**Calculated density and bulk modulus, crystals that contain aluminium**

This entry records the density and bulk modulus of 12 crystals that contain aluminium. The values came from r2SCAN calculations run in the unnamed plane-wave code.

| crystal | structure | density (g/cm³) | bulk modulus (GPa) |
|---|---|---|---|
| BaAl2 | P4/nmm | 3.6 | 26.25 |
| Sr6AlGaN6 | P-6 | 4.4 | 65.38 |
| Al2AsP | P3m1 | 3.1 | 82.76 |
| AlIn2BP4 | Cm | 4.0 | 83.47 |
| HfZn3AlGa2 | C2/m | 7.2 | 88.41 |
| AlAg | P-3m1 | 6.8 | 99.15 |
| AlCu5Hg2 | I4/mmm | 11.0 | 123.22 |
| Sc4AlRu3 | Im-3m | 6.2 | 133.98 |
| AlInCu2O4 | P-3m1 | 5.9 | 157.54 |
| Ta2AlCu | P4/mmm | 12.0 | 178.38 |
| LaYAl2O6 | P4/mmm | 6.0 | 216.25 |
| AlCo2Mo | P4/mmm | 8.4 | 237.82 |

The table showed a tendency for the density to be higher in crystals whose bulk modulus was higher. Against this tendency, the density of AlInCu2O4 (5.9 g/cm³) was lower than that of HfZn3AlGa2 (7.2 g/cm³), even though AlInCu2O4 had the higher bulk modulus (157.54 GPa against 88.41 GPa).

The highest density in the table was found for Ta2AlCu, at 12.0 g/cm³. The lowest density was that of Al2AsP, at 3.1 g/cm³. For the 3 crystals that contain copper, the mean density came to 9.6 g/cm³. For the remaining crystals it came to 5.5 g/cm³.